This table gives 8 point defects in crystals that contain germanium and their distance to the site's neighbours and change in volume per atom. All values come from r2SCAN+D3(BJ)-ATM calculations run in the unnamed plane-wave code.

```
crystal,crystal structure,defect,mean distance to neighbours (Å),change in volume (%)
GeC,P3m1,"B-doped, cell of 40 atoms",2.004,0.9
ZnCu2GeTe4,I-4,"Al-doped, cell of 40 atoms",2.621,-0.3
Ge,diamond,"V-doped, cell of 54 atoms",2.460,0.4
Mg2Ge,antifluorite,"Au-doped, cell of 24 atoms",2.765,-0.8
Li2CdGeSe4,I-42m,"Zn-doped, cell of 40 atoms",2.481,-1.2
GeO2,Pbcn,"P-doped, cell of 24 atoms",2.044,10.9
V3Ge,Pm-3n,"Si-doped, cell of 32 atoms",2.601,-0.5
ZnGeO3,R3c,"P-doped, cell of 40 atoms",2.188,4.4
```

The change in volume per atom and the distance to the site's neighbours tend to move in opposite directions. A larger change in volume per atom usually goes with a smaller distance to the site's neighbours. Al-doped ZnCu2GeTe4 and Zn-doped Li2CdGeSe4 are an exception. Al-doped ZnCu2GeTe4 has the larger change in volume per atom (−0.3 % against −1.2 %). Yet its distance to the site's neighbours is larger, at 2.621 Å against 2.481 Å. The distance to the site's neighbours of Au-doped Mg2Ge is 2.765 Å. This is the largest value in the table. The distance to the site's neighbours of B-doped GeC is the smallest, at 2.004 Å.